### Crystals that contain scandium: elastic constant C44, volume per atom and transverse speed of sound

Using Quantum ESPRESSO at the PBE level, the elastic constant C44, volume per atom and transverse speed of sound were obtained for 8 crystals that contain scandium. They are listed below.

| crystal | structure | C44 (GPa) | volume per atom (Å³) | transverse speed of sound (km/s) |
|---|---|---|---|---|
| ScAuGe | half-Heusler | 55.18 | 20.69 | 2.2 |
| YSc2InN4 | P4/mmm | 120.37 | 12.77 | 4.5 |
| ScIn3O6 | R3 | 60.62 | 12.91 | 3.2 |
| ScIn2N3 | P-3m1 | 81.86 | 12.46 | 3.8 |
| YSc2AlN4 | P4/mmm | 144.98 | 11.84 | 5.4 |
| YSc2N3 | I4/mmm | 142.63 | 12.67 | 5.3 |
| ScAl2InN4 | I-4 | 108.82 | 12.76 | 4.0 |
| ScSb | rock salt | 24.07 | 25.44 | 2.6 |

The volume per atom ranges from 11.84 Å³ for YSc2AlN4 to 25.44 Å³ for ScSb. Crystals with a higher elastic constant C44 mostly have a smaller volume per atom.

The tendency does not hold for YSc2InN4 and ScIn2N3. Although YSc2InN4 has the higher elastic constant C44 of the two (120.37 GPa, 81.86 GPa), its volume per atom of 12.77 Å³ is larger than the 12.46 Å³ of ScIn2N3. The 5 crystals that contain nitrogen have a mean volume per atom of 12.50 Å³. The others average 19.68 Å³.